### Distance to the site's neighbours and change in volume per atom of point defects in crystals that contain tellurium

The table lists distance to the site's neighbours and change in volume per atom for 13 point defects in crystals that contain tellurium, calculated with PBE in CP2K 2026.2.

```
crystal      crystal structure                                                             defect  mean distance to neighbours (Å)  change in volume (%)
ReMoTe2S2                 Imm2                                         In-doped, cell of 24 atoms                             2.68                 6.894
Zn3Hg3TeSe5               P3m1                                                             20% Bi                             2.94                 3.254
HgZnTe2                    R3m                                         In-doped, cell of 28 atoms                             2.95                 2.438
RbCuTe                  P4/nmm                      25% Zn, +1% biaxial strain in the (001) plane                             2.85                 0.772
InTe                    I4/mcm                                                             25% Br                             2.92                -0.001
SnTe                    I4/mmm  In-doped, +1% biaxial strain in the (001) plane, cell of 32 atoms                             3.20                -0.116
PbTe                 rock salt                                         Bi-doped, cell of 32 atoms                             3.24                -0.216
CdHg3Te4                 P-43m                                         Ga-doped, cell of 32 atoms                             2.72                -0.381
TlAgTe                    Pnma                                                             25% Cd                             3.62                -0.601
SbAs2Te3                  P3m1                                          P-doped, cell of 36 atoms                             2.94                -0.635
Hg5Te3Se2                 Imm2                                                             10% Al                             2.58                -0.792
NaLiSc2Te4              P4/mmm                                                             25% Br                             2.96                -2.410
GeSnTeS                    R3m                                                              25% P                             2.84                -3.027
```

The distance to the site's neighbours ranges from 2.58 Å for Hg5Te3Se2 with 10% Al to 3.62 Å for TlAgTe with 25% Cd. Distance to the site's neighbours and change in volume per atom look unrelated across these entries.